# Calculated defect formation energy, maximum shift of a host atom and outward shift of the neighbours of magnesium vacancies

The table lists the defect formation energy, maximum shift of a host atom and outward shift of the neighbours of 6 magnesium vacancies, calculated with r2SCAN in VASP.

```
crystal    crystal structure                                      defect  defect formation energy (eV)  max. shift of a host atom (Å)  mean outward shift of neighbours (Å)
Mg4ZnCdO6                 Cm  Mg vacancy (site 1 of 4), cell of 35 atoms                         9.005                            0.5                                 0.264
Mg5ZnO6                 P31m  Mg vacancy (site 1 of 2), cell of 35 atoms                         9.307                            0.3                                 0.218
Mg2Sn3O8              P6_3mc  Mg vacancy (4-fold site), cell of 25 atoms                         9.098                            0.2                                 0.181
MgRh2O4               spinel                Mg vacancy, cell of 27 atoms                         5.750                            0.2                                 0.168
MgZnO2              I4_1/amd                Mg vacancy, cell of 31 atoms                         7.788                            0.2                                 0.143
Li3MgAl4               P-4m2                Mg vacancy, cell of 31 atoms                        -0.435                            0.5                                -0.157
```

No crystal in the table exceeds the Mg vacancy in Mg4ZnCdO6 in outward shift of the neighbours, at 0.264 Å, and none falls below the Mg vacancy in Li3MgAl4, at -0.157 Å. Ordered by outward shift of the neighbours, the crystals fall roughly into the same order of defect formation energy. Compared with the Mg vacancy in Mg5ZnO6, the Mg vacancy in Mg4ZnCdO6 has a larger outward shift of the neighbours (0.264 Å against 0.218 Å) but a lower defect formation energy (9.005 eV against 9.307 eV), contrary to the trend.